The table lists the formation energy and band gap of 8 crystals of space group Pm, calculated with LDA in GPAW. The mean atomic mass is not a calculated result but follows from the formula.

| crystal | formation energy (eV/atom) | band gap (eV) | mean atomic mass (u) |
|---|---|---|---|
| ZrHfS6 | -1.4180 | 0.795 | 57.8 |
| Mg3Zn5S8 | -1.1214 | 2.328 | 41.0 |
| Zr2NiPtSi4 | -0.6485 | 0.000 | 68.6 |
| TiTaSiGe | -0.5364 | 0.000 | 82.4 |
| Ni2PdRuGe4 | -0.3856 | 0.000 | 76.9 |
| MnCdSb2S2 | -0.2526 | 0.000 | 79.2 |
| HfSiC2 | -0.1516 | 0.246 | 57.6 |
| Si5Ge3 | 0.0182 | 0.416 | 44.8 |

For the rest of the table the mean band gap is 0.132 eV, compared with 1.041 eV for the 3 crystals that contain sulfur. Where the mean atomic mass is higher, the band gap is usually smaller. Compare ZrHfS6 with HfSiC2: the mean atomic mass is 57.8 u against 57.6 u, while the band gap is 0.795 eV against 0.246 eV, so ZrHfS6 has the larger band gap despite the higher mean atomic mass.

Such calculations leave open whether all of these crystals can be made. A few exist only on paper.